Calculated mean nearest-neighbour distance and density of crystals that contain oxygen

Calculated values of the mean nearest-neighbour distance and density are reported for 6 crystals that contain oxygen. Quantum ESPRESSO 7.5 was used throughout, with PBEsol as the method.

| crystal | mean nearest-neighbour distance (Å) | density (g/cm³) |
|---|---|---|
| AuO2 (fluorite) | 2.22 | 11.34 |
| GeO2 (C2/c) | 1.74 | 3.71 |
| BaPbSO6 (F-43m) | 1.88 | 5.73 |
| AlAuO2 (R3m) | 1.89 | 8.50 |
| Ti2O3 (Pnma) | 2.03 | 5.39 |
| SnO2 (P4_2/nmc) | 2.03 | 7.32 |

A higher density is generally accompanied by a larger mean nearest-neighbour distance, although the trend is not strict. A deviation is observed for AlAuO2 compared with Ti2O3. Its density is higher (8.50 g/cm³ against 5.39 g/cm³), but its mean nearest-neighbour distance (1.89 Å) is smaller than that of Ti2O3 (2.03 Å). The lowest density is obtained for GeO2, with 3.71 g/cm³, and the highest for AuO2, with 11.34 g/cm³.